Formation energy and density for crystals of space group Cm

We start from a table of 10 crystals of space group Cm. For each one it gives the formation energy and density, as calculated with PBE in VASP.

```
crystal	formation energy (eV/atom)	density (g/cm³)
W5Mo3N8	-0.29	13.393
TaNb3As6P2	-0.55	7.528
ZnCdO2	-1.20	5.968
Ge2Sb2Te4Se	-0.09	5.739
Al2Ga3InAs2N4	-0.31	5.277
Ga2InAs3	-0.28	5.160
VGaSb4Se10	-0.25	4.901
ScAl2GaSb4	-0.19	4.279
Sc3NiBC3	-0.48	4.275
Al3BN4	-1.15	3.242
```

Looking down the density column, the largest value belongs to W5Mo3N8 (13.393 g/cm³) and the smallest to Al3BN4 (3.242 g/cm³). If we sort the crystals by density, the formation energy goes up and down without a clear pattern. The 3 crystals that contain aluminium have a mean density of 4.266 g/cm³. The others have a mean of 6.709 g/cm³.

Measured volumes are usually slightly smaller than those from PBE, so densities from PBE tend to be slightly too low.